This entry collects 9 films with (11-20) faces. For each one I list the band gap, electron affinity and ionisation energy, calculated in VASP at the SCAN level. The structures are not relaxed at this level. I took them from a PBE relaxation done beforehand.

| crystal | crystal structure | film | band gap (eV) | electron affinity (eV) | ionisation energy (eV) |
|---|---|---|---|---|---|
| Mg3Bi2(11-20) | P-3m1 | 4.7 Å | 1.1 | 3.633 | 4.70 |
| Ge(11-20) | P6_3/mmc | 8.1 Å, H-capped | 1.5 | 3.323 | 4.83 |
| BeSnAs2(11-20) | R3m | 8.0 Å | 0.5 | 4.604 | 5.11 |
| SiC2(11-20) | P3m1 | 5.9 Å | 0.5 | 4.693 | 5.20 |
| CsKBr2(11-20) | R-3m | 5.0 Å | 4.8 | 1.131 | 5.95 |
| CdS(11-20) | wurtzite | 10.5 Å | 2.1 | 4.274 | 6.35 |
| MgZnSeS(11-20) | P3m1 | 8.1 Å | 3.1 | 3.338 | 6.40 |
| Mg4TeSe3(11-20) | R3m | 4.3 Å | 3.4 | 3.036 | 6.41 |
| NaYF4(11-20) | R-3m | 7.9 Å | 7.0 | 1.186 | 8.15 |

The band gap and the ionisation energy tend to rise together in this table, although a few rows break the pattern. One exception is Ge(11-20): its band gap is larger than that of SiC2(11-20) (1.5 eV against 0.5 eV), yet its ionisation energy is lower (4.83 eV against 5.20 eV).